### Calculated distance to the site's neighbours, change in volume per atom and substitution energy for antimony-doped crystals

Below are the distance to the site's neighbours, change in volume per atom and substitution energy of 12 antimony-doped crystals. All values were calculated with SevenNet-0+D3(BJ) using SevenNet.

| crystal | crystal structure | defect | mean distance to neighbours (Å) | change in volume (%) | substitution energy (eV) |
|---|---|---|---|---|---|
| W3MoSe3S5 | P3m1 | Sb-doped, cell of 36 atoms | 2.694 | 0.7 | 1.2 |
| SiS2 | P2_1/c | Sb-doped, cell of 36 atoms | 2.481 | 1.7 | 1.9 |
| TiSnS4 | P3m1 | Sb-doped, cell of 24 atoms | 2.554 | -0.1 | 0.7 |
| Sc2Si2O7 | C2/m | Sb-doped, cell of 33 atoms | 1.944 | 2.6 | 6.3 |
| TiSnSeS3 | P3m1 | Sb-doped, +1.6% biaxial strain in the (0001) plane, cell of 24 atoms | 2.757 | 1.2 | 1.3 |
| ZrTi2Pb3O9 | Pmm2 | Sb-doped, cell of 30 atoms | 2.569 | -1.7 | 0.4 |
| CdHgSeS | R3m | Sb-doped, −1.5% biaxial strain in the (0001) plane, cell of 28 atoms | 2.662 | 1.1 | 0.2 |
| In4TeSe2S | P3m1 | Sb-doped, cell of 32 atoms | 2.793 | 0.1 | 1.0 |
| Sn2SeS3 | P3m1 | Sb-doped, cell of 36 atoms | 2.600 | 0.0 | 0.8 |
| Mg2Si2AsP3 | C2 | Sb-doped, cell of 32 atoms | 2.652 | 2.0 | 1.0 |
| SiC | I-4m2 | Sb-doped, +0.5% biaxial strain in the (001) plane, cell of 32 atoms | 2.083 | 2.2 | 3.2 |
| WSeS | P3m1 | Sb-doped, cell of 36 atoms | 2.698 | 0.9 | 1.1 |

As a rule, a higher substitution energy goes with a larger change in volume per atom in this table, though not in every case. One exception is Sb-doped In4TeSe2S: its substitution energy is higher than that of Sb-doped CdHgSeS (1.0 eV against 0.2 eV), yet its change in volume per atom is smaller (0.1 % against 1.1 %). Another such case involves Sb-doped W3MoSe3S5 and Sb-doped Mg2Si2AsP3. Although the substitution energy of Sb-doped W3MoSe3S5 (1.2 eV) is higher than that of Sb-doped Mg2Si2AsP3 (1.0 eV), the change in volume per atom of Sb-doped W3MoSe3S5 is smaller, at 0.7 % compared with 2.0 %. Of the crystals in the table, 4 contain silicon. Their mean change in volume per atom is 2.1 %, while the remaining ones average 0.3 %. Neutral defects are assumed throughout, and the energies are for exchange of atoms with the pure elements.